## Net spin moments per atom computed for crystals that contain hafnium

We used VASP 6.6.1 with r2SCAN+rVV10 to calculate the net spin moments per atom of 9 crystals that contain hafnium, and the table summarizes what came out. The crystal structures had been relaxed beforehand with PBEsol. The mean atomic mass needs no calculation, as it follows from the formula alone.

| crystal | mean atomic mass (u) | net moment per atom (μB) |
|---|---|---|
| HfCo2Pt2 (I4/mmm) | 137.30 | 0.72 |
| HfTiNb4Mn2P4 (Pm) | 69.31 | 0.40 |
| HfTi2WO8 (Cmm2) | 48.84 | 0.17 |
| Hf4NbCrN6 (P-3m1) | 78.58 | 0.16 |
| HfCdCuSnO6 (R3) | 56.91 | 0.10 |
| Zr2HfVS8 (Amm2) | 55.70 | 0.08 |
| HfTi2VO8 (Cmmm) | 37.76 | 0.08 |
| HfTi2VO8 (P2/m) | 37.76 | 0.08 |
| ZrHf2VO8 (C2/m) | 52.26 | 0.08 |

The mean net spin moment per atom is 0.10 μB among the 5 crystals that contain oxygen and 0.34 μB among those that do not. On the whole, crystals with a higher mean atomic mass also tend to have a larger net spin moment per atom, although the trend is not without exceptions. HfCdCuSnO6 and HfTi2WO8 run against this tendency. Although the mean atomic mass of HfCdCuSnO6 is higher, 56.91 u as against 48.84 u, its net spin moment per atom (0.10 μB) is smaller than that of HfTi2WO8 (0.17 μB).